The table lists the density of states near the Fermi level and defect formation energy of 6 carbon vacancies, all calculated with r2SCAN in GPAW.

```json
[
  {"crystal": "W2MoC3", "crystal structure": "P-6m2", "defect": "C vacancy (next to 3 Mo and 3 W), cell of 23 atoms", "DOS within 0.4 eV of the Fermi level (states/eV per atom)": 0.3, "defect formation energy (eV)": 2.8},
  {"crystal": "Ge7C", "crystal structure": "P3m1", "defect": "C vacancy, cell of 31 atoms", "DOS within 0.4 eV of the Fermi level (states/eV per atom)": 0.1, "defect formation energy (eV)": -1.7},
  {"crystal": "HfC", "crystal structure": "rock salt", "defect": "C vacancy, cell of 31 atoms", "DOS within 0.4 eV of the Fermi level (states/eV per atom)": 0.2, "defect formation energy (eV)": -0.6},
  {"crystal": "Si5Ge4Sn3C4", "crystal structure": "P3m1", "defect": "C vacancy (site 1 of 4), cell of 47 atoms", "DOS within 0.4 eV of the Fermi level (states/eV per atom)": 0.2, "defect formation energy (eV)": 0.6},
  {"crystal": "Zr2CS", "crystal structure": "P6_3/mmc", "defect": "C vacancy, cell of 31 atoms", "DOS within 0.4 eV of the Fermi level (states/eV per atom)": 0.3, "defect formation energy (eV)": 3.5},
  {"crystal": "Ti2Ta2NbVC6", "crystal structure": "Amm2", "defect": "C vacancy (site 3 of 6), cell of 23 atoms", "DOS within 0.4 eV of the Fermi level (states/eV per atom)": 0.4, "defect formation energy (eV)": 0.7}
]
```

The table shows a tendency for the defect formation energy to rise along with the density of states near the Fermi level. Compare the C vacancy in Ti2Ta2NbVC6 and the C vacancy in Zr2CS: the density of states near the Fermi level is 0.4 states/eV per atom for the C vacancy in Ti2Ta2NbVC6 and 0.3 states/eV per atom for the C vacancy in Zr2CS, while the defect formation energy is 0.7 eV and 3.5 eV. Against the tendency, the defect formation energy of the C vacancy in Ti2Ta2NbVC6 is lower. No crystal in the table exceeds the defect formation energy of the C vacancy in Zr2CS, and none falls below that of the C vacancy in Ge7C. The defects are neutral, and their energies are for atoms exchanged with the pure elements.